Below are the calculated band gaps of 9 crystals that contain scandium. The calculations used G0W0@PBE as implemented in VASP. Before these calculations, all structures were relaxed with PBEsol. The mean atomic mass is not a result of the calculations, but follows directly from the chemical formula.

```
crystal           band gap (eV)  mean atomic mass (u)
LiScS2 (P-6m2)              2.5                 29.00
ScN (P6_3/mmc)              1.6                 29.48
ScAl2InN4 (P2/m)            3.0                 33.72
Y2ScAlO6 (R3)               6.6                 34.57
ScGa2N3 (P3m1)              3.0                 37.74
Sc3InN4 (P-6m2)             2.0                 38.21
LaMgScO4 (I4mm)             4.3                 38.88
YScTa2O8 (P2)               5.9                 51.98
ScBiSeO2 (Cmcm)             2.0                 72.98
```

- Within this set, there is no evident tendency linking mean atomic mass with band gap.
- Sc3InN4 and LaMgScO4 have nearly the same mean atomic mass (38.21 u and 38.88 u), yet their band gaps differ clearly: 2.0 eV and 4.3 eV.
- Among the 4 crystals that contain oxygen, the band gap averages 4.7 eV. For the remaining crystals, the average is 2.4 eV.